The table lists the volume per atom and density of 12 crystals of space group R3m, which we calculate with rev-vdW-DF2 in VASP. The calculations do not produce the mean atomic mass, which follows from the chemical formula.

```
crystal      mean atomic mass (u)  volume per atom (Å³)  density (g/cm³)
Hg4SnTeSe4                  136.5                25.317            8.950
SnBi2Te2Se2                 135.7                31.166            7.229
Sn2Sb2Te5                   124.3                33.285            6.202
Ge2SnSb2Te6                 115.7                30.879            6.224
ZnHgSe2                     106.0                26.436            6.657
GePbSe3                     103.3                24.739            6.937
Ga2Ge3Te6                   102.1                27.261            6.218
CdSiSb2                      96.0                31.533            5.056
Ga2Ge3Se6                    75.6                22.722            5.522
PbTiO3                       60.6                12.468            8.073
Sn2C3                        54.7                14.403            6.305
Ga2Ge3S6                     50.0                20.179            4.112
```

The mean atomic mass mostly increases along with the volume per atom: a larger volume per atom usually comes with a higher mean atomic mass. CdSiSb2 departs from this trend: its volume per atom is larger than that of Hg4SnTeSe4 (31.533 Å³ against 25.317 Å³), yet its mean atomic mass is lower (96.0 u against 136.5 u). For the 3 crystals that contain antimony, we find a mean volume per atom of 31.899 Å³. The remaining crystals average 22.743 Å³. Although the volume per atom of SnBi2Te2Se2 (31.166 Å³) is close to that of CdSiSb2 (31.533 Å³), the two differ clearly in mean atomic mass, with 135.7 u and 96.0 u.